Young's modulus and lattice parameter a of crystals of space group P3m1 that contain sulfur

I calculated the Young's modulus and lattice parameter a of 8 crystals of space group P3m1 that contain sulfur with PBE+D3(BJ) in VASP, and the table below lists the results.

\begin{tabular}{lrr}
\hline
crystal & Young's modulus (GPa) & a (Å) \\
\hline
ReMoTe2S2 & 98 & 3.2838 \\
GaIn3S4 & 45 & 3.8003 \\
ZrHfSn2S8 & 57 & 3.6411 \\
In2SeS & 40 & 3.9589 \\
BeCdSeS & 66 & 3.7812 \\
Hf3Se5S & 66 & 3.6957 \\
Al4Se3S & 47 & 3.6841 \\
Ga3InSeS3 & 48 & 3.7015 \\
\hline
\end{tabular}

The lattice parameter a of In2SeS, 3.9589 Å, is the largest lattice parameter a here, while that of ReMoTe2S2, 3.2838 Å, is the smallest lattice parameter a. Where the lattice parameter a is larger, the Young's modulus is usually lower. The rule is not strict. I note BeCdSeS as an exception. Against Al4Se3S, it has the larger lattice parameter a (3.7812 Å against 3.6841 Å), while its Young's modulus is higher (66 GPa against 47 GPa). Averaged over the 3 crystals that contain indium, the lattice parameter a is 3.8202 Å. For the rest it is 3.6172 Å.